# Table of bulk modulus and Young's modulus for crystals of space group I4_1/amd

Listed below are 14 crystals of space group I4_1/amd together with their bulk modulus and Young's modulus, as obtained from calculations with SevenNet-l3i5 in SevenNet.

| crystal | bulk modulus (GPa) | Young's modulus (GPa) |
|---|---|---|
| Cu2SiO4 | 84.32 | 106.6 |
| YInN2 | 143.80 | 201.8 |
| ZrO2 | 174.71 | 103.1 |
| BSbO4 | 182.22 | 286.3 |
| ZnCuO2 | 171.76 | 110.1 |
| YPO4 | 133.96 | 150.5 |
| CeSnO4 | 131.27 | 86.0 |
| HfGeO4 | 203.00 | 230.2 |
| SiO2 | 225.02 | 338.1 |
| LiInS2 | 47.66 | 73.6 |
| YAsO4 | 123.73 | 137.4 |
| Ge | 61.42 | 37.3 |
| CeNO4 | 101.62 | 76.1 |
| V2N | 268.15 | 278.8 |

The Young's modulus ranges from 37.3 GPa for Ge to 338.1 GPa for SiO2. In general, the Young's modulus is higher where the bulk modulus is higher. The trend does not hold for all pairs. The bulk modulus of ZrO2 is higher than that of YPO4 (174.71 GPa against 133.96 GPa), but its Young's modulus is lower (103.1 GPa against 150.5 GPa).